# Calculated minimum direct gap, mean nearest-neighbour distance and density for crystals of space group Pm that contain nitrogen

For 9 crystals of space group Pm that contain nitrogen, the minimum direct gap, mean nearest-neighbour distance and density were calculated at the PBE level in VASP 6.6.1. The results are tabulated below.

| crystal | minimum direct gap (eV) | mean nearest-neighbour distance (Å) | density (g/cm³) |
|---|---|---|---|
| Ta3B3N8 | 1.4 | 1.700 | 7.189 |
| Sc2GaBN4 | 1.9 | 1.803 | 4.405 |
| Al7InN8 | 2.5 | 1.911 | 3.837 |
| Nb3Ga3N8 | 2.0 | 1.936 | 4.979 |
| MgScGaSnN4 | 1.1 | 2.036 | 4.731 |
| Zr2As3S12N | 1.0 | 2.122 | 2.797 |
| Y3Sc4AlN8 | 0.3 | 2.222 | 4.862 |
| Y3Sc4GaN8 | 0.4 | 2.231 | 5.151 |
| Y3Sc4InN8 | 0.5 | 2.288 | 5.390 |

As a rule, where the minimum direct gap was larger, the mean nearest-neighbour distance was smaller. The trend did not hold for Al7InN8 compared with Ta3B3N8. Although Al7InN8 had the larger minimum direct gap (2.5 eV versus 1.4 eV), its mean nearest-neighbour distance (1.911 Å) was larger than that of Ta3B3N8 (1.700 Å).

Of all entries, Al7InN8 had the largest minimum direct gap (2.5 eV) and Y3Sc4AlN8 the smallest (0.3 eV). The mean minimum direct gap was 0.4 eV among the 3 crystals that contain yttrium and 1.6 eV among the rest. In the series Y3Sc4AlN8 0.3 eV, Y3Sc4GaN8 0.4 eV, Y3Sc4InN8 0.5 eV, where one element moved down a group, the minimum direct gap rose at each step.

These calculations did not establish whether every crystal listed could be made. Some of them existed only on paper.